The table lists maximum atomic spin moment and gap between filled and empty levels for 8 point defects in crystals that contain sulfur, calculated with PBE+D3(BJ) in VASP. Before this step, each structure was relaxed with PBEsol.

```
crystal	crystal structure	defect	max. spin moment of an atom (μB)	gap between filled and empty levels (eV)
Bi2S3	–	4.76% P, sheet	0.13	0.0
ZnS	P6_3mc	Zn vacancy (site 3 of 3), cell of 35 atoms	0.01	0.0
BaS	I4/mmm	12.5% Sb, +1% biaxial strain in the (001) plane	0.25	0.0
CaSO4	Pmn2_1	Ca vacancy, cell of 23 atoms	0.29	0.0
Al2H2SO3	–	Al vacancy (4-fold site), sheet, cell of 31 atoms	0.21	0.1
CdSO4	Pmn2_1	S-on-Cd antisite, cell of 24 atoms	0.96	0.5
LiCSN	P6_3mc	25% O	0.30	0.7
CsHSO4	P2_1/c	N-doped, cell of 28 atoms	0.52	0.9
```

In most pairs of crystals, the one with the larger gap between filled and empty levels also has the larger maximum atomic spin moment. The Al vacancy in Al2H2SO3 and the Ca vacancy in CaSO4 break the pattern. Gap between filled and empty levels: 0.1 eV for the Al vacancy in Al2H2SO3, 0.0 eV for the Ca vacancy in CaSO4. Maximum atomic spin moment: 0.21 μB for the Al vacancy in Al2H2SO3, 0.29 μB for the Ca vacancy in CaSO4, so the maximum atomic spin moment of the Al vacancy in Al2H2SO3 is smaller.